For 16 crystals of three elements, I calculated Debye temperature, volume per atom, entropy at 298 K and Young's modulus with PET-OMAD-S in UPET 0.3.1, and the table collects them.

| crystal | elastic Debye temperature (K) | volume per atom (Å³) | entropy at 298 K (J/(K·mol of atoms)) | Young's modulus (GPa) |
|---|---|---|---|---|
| TiAl3N4 (Pm-3m) | 1132 | 8.6 | 11.0 | 521.0 |
| LaB2C2 (P4/mbm) | 653 | 11.4 | 14.2 | 262.1 |
| GeSnO4 (I4_1md) | 566 | 10.8 | 16.8 | 240.6 |
| Ga3InN4 (Cm) | 512 | 12.4 | 18.7 | 208.9 |
| GaCuO2 (R-3m) | 448 | 10.9 | 21.6 | 149.5 |
| ZrIn3N4 (Pm-3m) | 479 | 12.6 | 24.4 | 233.3 |
| SrFe2P2 (I4/mmm) | 426 | 15.8 | 24.9 | 142.3 |
| SrCaF4 (P4/mmm) | 429 | 14.6 | 25.6 | 99.0 |
| YRu2Si2 (I4/mmm) | 418 | 16.2 | 26.7 | 186.5 |
| AlCuPt2 (P4/mmm) | 336 | 13.6 | 34.1 | 222.9 |
| LiIn2Ir (Heusler) | 247 | 16.7 | 36.3 | 101.9 |
| BaLiAs (P6_3/mmc) | 263 | 26.5 | 37.8 | 62.9 |
| TlCu2S2 (I4/mmm) | 207 | 18.3 | 40.5 | 50.8 |
| PtBiSe (P2_13) | 203 | 22.3 | 42.1 | 94.2 |
| Rb6TeSe2 (Immm) | 127 | 44.5 | 53.7 | 15.8 |
| Rb6Te2Se (Immm) | 129 | 47.1 | 54.4 | 16.8 |

- The highest Debye temperature in the table belongs to TiAl3N4 at 1132 K, and the lowest to Rb6TeSe2 at 127 K.
- Crystals with a higher entropy at 298 K mostly have a lower Debye temperature, though not in every case.
- An exception shows up with ZrIn3N4, whose entropy at 298 K of 24.4 J/(K·mol of atoms) is higher than that of GaCuO2 (21.6 J/(K·mol of atoms)). Its Debye temperature, 479 K, is nonetheless higher than the 448 K of GaCuO2.
- Splitting the table, the 3 crystals that contain nitrogen average 708 K in Debye temperature, and the others 342 K.